### Crystals of four elements and their effective electron mass and band gap

The following table gives effective electron mass and band gap for 10 crystals of four elements. Each value is a calculated one. The method is r2SCAN, and the program is the unnamed code.

```
crystal	electron mass (mₑ)	band gap (eV)
Hf2NbAlO8 (I-4)	1.541	3.475
Sr3MgNb2O9 (P-3m1)	0.710	3.280
Be2GaCuS4 (I-42m)	0.507	2.482
YScInN3 (Imm2)	0.424	1.602
MgZnGe4O10 (Amm2)	0.296	2.627
YAl2InN4 (P-42m)	0.236	1.730
Li2HgSiSe4 (Ama2)	0.155	1.510
Mg2ZnHgTe4 (I-42m)	0.139	1.457
BaSrGe2O6 (Fm-3m)	0.118	0.381
Ga4SiGeS2 (I-4)	0.109	1.533
```

In this table, the effective electron mass of Hf2NbAlO8 is the largest, at 1.541 mₑ. That of Ga4SiGeS2 is the smallest, at 0.109 mₑ. The effective electron mass tends to follow the band gap. When the band gap is larger, the effective electron mass is mostly larger. An exception is Ga4SiGeS2. Its band gap of 1.533 eV is larger than the 1.457 eV of Mg2ZnHgTe4. Its effective electron mass of 0.109 mₑ is smaller than the 0.139 mₑ of Mg2ZnHgTe4. We can split the table in two. The 4 crystals that contain oxygen average 0.666 mₑ in effective electron mass. The others average 0.262 mₑ.